For 9 crystals of space group Pmmm that contain phosphorus, we calculated the mean nearest-neighbour distance and lattice parameter c with PBEsol, running GPAW 26.7.0. Here is what came out.

```
crystal	mean nearest-neighbour distance (Å)	c (Å)
CsKCa2P2	3.06	8.24
TaNb3P4	2.49	7.12
Nb4P3C	2.36	7.10
LiLaPbP2	2.68	6.40
LiLaSnP2	2.66	6.24
LiLaGeP2	2.61	5.89
LiLaCdP2	2.63	5.89
CaMgSnPBr3	2.83	5.84
LiYAgP2	2.50	5.56
```

Put side by side, the lattice parameter c and mean nearest-neighbour distance values show no clear pattern. For the 5 crystals that contain lithium, the lattice parameter c comes to 6.00 Å on average, against 7.08 Å for the remaining ones. At the top end of the lattice parameter c column is CsKCa2P2 (8.24 Å), and at the bottom end is LiYAgP2 (5.56 Å).